The table below lists formation energy and volume per atom for 9 crystals of space group P4/mmm, all calculated with PBEsol in the unnamed code.

| crystal | formation energy (eV/atom) | volume per atom (Å³) |
|---|---|---|
| NbPb2BiO6 | −1.48 | 15.0 |
| AlIn | 0.15 | 21.1 |
| La2YAlO6 | −3.14 | 13.2 |
| TaRu3Si2 | −0.61 | 13.3 |
| TaWGe4 | −0.16 | 15.4 |
| VRuSi4 | −0.32 | 14.4 |
| ZrZn2Ge | −0.44 | 16.1 |
| NiAg2Au4Pt | 0.05 | 15.9 |
| HfAlPd6 | −0.78 | 14.9 |

In most cases a larger volume per atom goes along with a higher formation energy. NbPb2BiO6 goes against this: its volume per atom is larger than that of TaRu3Si2 (15.0 Å³ against 13.3 Å³), yet its formation energy is lower (−1.48 eV/atom against −0.61 eV/atom).

Another exception is ZrZn2Ge compared with TaWGe4. ZrZn2Ge has the larger volume per atom (16.1 Å³ against 15.4 Å³), yet its formation energy of −0.44 eV/atom is lower than the −0.16 eV/atom of TaWGe4. For formation energy, the range runs from −3.14 eV/atom for La2YAlO6 up to 0.15 eV/atom for AlIn. For La2YAlO6 and TaRu3Si2 the volume per atom is almost equal (13.2 Å³ vs. 13.3 Å³), whereas the formation energy is clearly different (−3.14 eV/atom vs. −0.61 eV/atom). One caveat: not all of these crystals are known to be makeable, and calculations of this kind do not settle that. Some are paper-only.